Calculated values of defect formation energy, maximum shift of a host atom and outward shift of the neighbours are given for 9 point defects in crystals that contain titanium. All calculations were carried out in MACE 0.3.16 at the MACE-MPA-0 level.

| crystal | crystal structure | defect | defect formation energy (eV) | max. shift of a host atom (Å) | mean outward shift of neighbours (Å) |
|---|---|---|---|---|---|
| Ti2SiGeO8 | C2 | O vacancy (site 1 of 4), cell of 23 atoms | 4.2 | 0.9 | -0.306 |
| Ti2AlN | P6_3/mmc | Ti vacancy, cell of 31 atoms | 3.4 | 0.1 | 0.044 |
| Hf3TiO8 | P-43m | O vacancy (4-fold site), cell of 23 atoms | 5.2 | 0.1 | 0.010 |
| BaTiO3 | Amm2 | Ti vacancy, −1.6% biaxial strain in the (001) plane, cell of 29 atoms | 13.5 | 0.3 | 0.173 |
| Hf2Ti6CN7 | I4/mmm | Hf vacancy, cell of 31 atoms | 4.5 | 0.1 | 0.005 |
| TiWCS | P-6m2 | W vacancy, cell of 31 atoms | 1.2 | 0.1 | -0.017 |
| HfTi3Be4Si4 | P2/m | Si vacancy (site 2 of 2), cell of 23 atoms | 2.5 | 0.2 | -0.201 |
| Zr3TiC4 | Pm-3m | Zr vacancy, cell of 31 atoms | 8.3 | 0.1 | 0.068 |
| HfTiGe2O8 | Immm | Ge vacancy, cell of 35 atoms | 10.0 | 0.4 | 0.204 |

The defect formation energies roughly follow the outward shifts of the neighbours, with the higher defect formation energies found mostly among the crystals of larger outward shift of the neighbours. A counterexample is the Ti vacancy in Ti2AlN, whose outward shift of the neighbours (0.044 Å) is larger than that of the Hf vacancy in Hf2Ti6CN7 (0.005 Å) but whose defect formation energy (3.4 eV) is lower than the value for the Hf vacancy in Hf2Ti6CN7 (4.5 eV). Similarly, the results for the W vacancy in TiWCS and the O vacancy in Ti2SiGeO8 do not fit the tendency. With -0.017 Å and -0.306 Å, respectively, the outward shift of the neighbours is larger for the W vacancy in TiWCS, but the defect formation energy of the W vacancy in TiWCS, 1.2 eV, is lower than that of the O vacancy in Ti2SiGeO8, 4.2 eV.

Only neutral defects are treated, and atoms added or removed are exchanged with the pure elements.